# Calculated mean nearest-neighbour distance and elastic constant C13 for crystals of space group R-3m

All 10 crystals of space group R-3m in the table were run with PBEsol in VASP 6.6.1, and the columns give mean nearest-neighbour distance and elastic constant C13.

```
crystal,mean nearest-neighbour distance (Å),C13 (GPa)
LuOF,2.23,111.0
Ni3Pb2S2,2.34,54.2
CsLaCl4,2.92,16.2
MgZnO2,2.11,99.4
Pb2HN,2.54,39.9
Zn2Al3GaO8,1.93,112.7
Ta2Al3Cu,2.60,89.8
MoB3,1.87,166.8
RbTlO2,2.46,46.5
CaZn3O4,2.18,108.4
```

The largest mean nearest-neighbour distance in the table belongs to CsLaCl4 at 2.92 Å, and the smallest to MoB3 at 1.87 Å. By and large, the mean nearest-neighbour distance is smaller for crystals whose elastic constant C13 is higher. Not every crystal follows the trend. For LuOF the elastic constant C13 is 111.0 GPa, higher than the 99.4 GPa of MgZnO2, and still its mean nearest-neighbour distance (2.23 Å) is larger than that of MgZnO2 (2.11 Å).